Tellurium-doped crystals and their maximum atomic spin moment and gap between filled and empty levels

The table below covers 6 tellurium-doped crystals. The maximum atomic spin moment and gap between filled and empty levels in it were calculated with HSE06@PBE, using GPAW. One thing to keep in mind: the structures were relaxed beforehand with a different method, PBE+D3(BJ).

\begin{tabular}{lrrrr}
\hline
crystal & crystal structure & defect & max. spin moment of an atom (μB) & gap between filled and empty levels (eV) \\
\hline
ZrHfCl8 & P2 & Te-doped, cell of 30 atoms & 0.4 & 1.737 \\
CdHgI2Br2 & P-4m2 & Te-doped, cell of 24 atoms & 0.3 & 1.085 \\
GaSBr & Pmmn & Te-doped, cell of 24 atoms & 0.3 & 1.083 \\
NbCl4 & C2/m & Te-doped, cell of 30 atoms & 0.3 & 1.039 \\
SnPb2I4Br2 & P3m1 & Te-doped, cell of 36 atoms & 0.2 & 0.147 \\
SiPBr & Ima2 & Te-doped, cell of 30 atoms & 0.2 & 0.868 \\
\hline
\end{tabular}

There's a tendency here. Where the maximum atomic spin moment is larger, the gap between filled and empty levels is usually larger as well. For gap between filled and empty levels, the two ends are Te-doped ZrHfCl8 at 1.737 eV and Te-doped SnPb2I4Br2 at 0.147 eV.